Table: formation energy, lattice parameter a and density for crystals of space group Fm-3m that contain oxygen

We calculate formation energy, lattice parameter a and density for 13 crystals of space group Fm-3m that contain oxygen with SevenNet-l3i5, using SevenNet, and list them below.

```
crystal    formation energy (eV/atom)  a (Å)  density (g/cm³)
Ba2TaBiO6                      -2.526   8.69            7.700
Ba2YNbO6                       -3.043   8.56            5.843
Ba2ZrHfO6                      -3.308   8.46            7.028
TaTlPb2O6                      -1.545   8.43            9.946
Ba2ScNbO6                      -3.071   8.34            5.832
BaSrNb2O6                      -2.759   8.25            5.996
Ba2LiReO6                      -2.332   8.23            6.706
SrTa2PbO6                      -2.467   8.16            9.189
Na2TaNbO6                      -2.514   7.99            5.410
BaTi2SnO6                      -2.629   7.99            5.841
BaSrTi2O6                      -3.106   7.98            5.442
SrTi2SnO6                      -2.664   7.89            5.382
CaTi2SnO6                      -2.624   7.84            4.840
```

Across the table, densities and lattice parameters a mostly rise together. Not every pair follows the rule. The density of SrTa2PbO6 is higher than that of Ba2YNbO6, 9.189 g/cm³ against 5.843 g/cm³, yet its lattice parameter a, 8.16 Å, is smaller than that of Ba2YNbO6, 8.56 Å.